This entry gives the calculated substitution energy, density of states near the Fermi level and change in volume per atom for 10 point defects in crystals that contain nitrogen, obtained with PBEsol in the unnamed code.

| crystal | crystal structure | defect | substitution energy (eV) | DOS within 0.4 eV of the Fermi level (states/eV per atom) | change in volume (%) |
|---|---|---|---|---|---|
| ZrTi4N5 | R-3m | O-doped, cell of 40 atoms | -1.58 | 0.387 | 0.214 |
| ZrHfN2 | P4/mmm | O-doped, +1% biaxial strain in the (001) plane, cell of 32 atoms | -1.26 | 0.307 | 0.154 |
| ZrHf3Nb4N8 | P-6m2 | O-doped, cell of 32 atoms | -1.00 | 0.351 | 0.178 |
| Nb4WCN4 | P3m1 | F-doped, cell of 40 atoms | -0.70 | 0.228 | 0.391 |
| Zr3Hf2NbN6 | P3m1 | Ta-doped, cell of 48 atoms | 0.02 | 0.282 | -0.024 |
| VMoN2 | P-3m1 | C-doped, cell of 36 atoms | 1.31 | 0.423 | 0.279 |
| Hf5N4 | R-3m | C-doped, cell of 36 atoms | 1.39 | 0.424 | 0.415 |
| ZrHfN | Pmn2_1 | C-doped, cell of 24 atoms | 2.04 | 0.474 | 0.828 |
| ZrN | rock salt | Mo-doped, cell of 32 atoms | 3.24 | 0.322 | -1.083 |
| AcN | wurtzite | C-doped, cell of 48 atoms | 3.66 | 0.190 | -0.087 |

Of all entries, C-doped AcN has the highest substitution energy (3.66 eV) and O-doped ZrTi4N5 the lowest substitution energy (-1.58 eV). Knowing the substitution energy of a crystal here says little about its change in volume per atom. The defects are neutral, and their energies refer to atoms exchanged with the pure elements.